For 10 crystals that contain silicon, we calculate the formation energies with PBE, running the calculations in VASP 6.6.1, and collect the results in the table below. The formula alone fixes the mean atomic mass, so this column is not a computed result.

| crystal | structure | formation energy (eV/atom) | mean atomic mass (u) |
|---|---|---|---|
| Si3Ge3Sn2C2 | R3m | 0.412 | 56.36 |
| Si3Ge4Sn2C | P3m1 | 0.375 | 62.42 |
| Si6GeSnC6 | R3m | 0.160 | 30.85 |
| Ni8Si7Ge | R3 | -0.368 | 46.17 |
| Zr3Mn2Si3 | Amm2 | -0.400 | 58.48 |
| Ti2ZnSi | Pmmm | -0.403 | 47.30 |
| NiIr3Si8 | Pmmm | -0.481 | 71.67 |
| NdNi2Si | P6_3/mmc | -0.571 | 72.43 |
| PdPtSi2 | Pmn2_1 | -0.611 | 89.42 |
| Ho9Fe5Si8 | Immm | -0.614 | 90.38 |

- Sort the crystals by formation energy, and their mean atomic masses mostly run the other way.
- Compare Si3Ge4Sn2C with Ti2ZnSi. The formation energy is higher for Si3Ge4Sn2C, 0.375 eV/atom against -0.403 eV/atom, and still the mean atomic mass of Si3Ge4Sn2C is higher: 62.42 u against 47.30 u.
- Between Ho9Fe5Si8, at -0.614 eV/atom, and Si3Ge3Sn2C2, at 0.412 eV/atom, lie the formation energies of all the other crystals.
- On average, the formation energy comes to 0.316 eV/atom for the 3 crystals that contain carbon and to -0.493 eV/atom for the rest.